**Computed effective electron mass, effective hole mass and minimum direct gap for a set of crystals that contain tin**

The following table contains calculated values of effective electron mass, effective hole mass and minimum direct gap for 7 crystals that contain tin. The calculations were carried out in FLEUR with LDA. The structures were not relaxed in these calculations. They had already been relaxed with r2SCAN+D3(BJ). The mean atomic mass in the table is not a result of the calculations. It follows directly from the formula.

```
crystal           electron mass (mₑ)  mean atomic mass (u)  hole mass (mₑ)  minimum direct gap (eV)
MgSnO2 (P4/nmm)                 0.39                    44            0.70                      1.7
SnS2 (CdI2 type)                0.40                    61            1.07                      1.7
ZnSnO2 (P4/nmm)                 0.38                    54            0.64                      1.5
SnS2 (P6_3mc)                   0.37                    61            1.37                      1.4
SnSeS (P3m1)                    0.34                    77            0.63                      1.2
ZrSn3S8 (P2/m)                  0.52                    59            0.52                      0.9
Sn4TeS7 (P3m1)                  0.40                    69            0.47                      0.7
```

It can be seen that minimum direct gap and effective hole mass mostly rise together: the crystals with a larger minimum direct gap usually have a larger effective hole mass. An exception to this tendency is formed by MgSnO2 and SnS2 (P6_3mc). The minimum direct gap of MgSnO2 is larger (1.7 eV against 1.4 eV), yet its effective hole mass (0.70 mₑ) is smaller than that of SnS2 (P6_3mc) (1.37 mₑ).